**Fermi velocity and net spin moment per atom for a set of crystals with the Heusler structure that contain tin**

For 6 crystals with the Heusler structure that contain tin, the Fermi velocity and net spin moment per atom were computed with r2SCAN, using VASP. The results are given in the table.

```
crystal  mean Fermi velocity (×10⁵ m/s)  net moment per atom (μB)
CoRu2Sn                            3.70                       1.0
MnCo2Sn                            4.89                       1.3
CoAu2Sn                            5.27                       0.5
MnNi2Sn                            5.69                       1.1
MnPd2Sn                            8.31                       1.1
MnPt2Sn                            8.41                       1.1
```

The Fermi velocity and the net spin moment per atom do not appear to be related in any clear way for these crystals.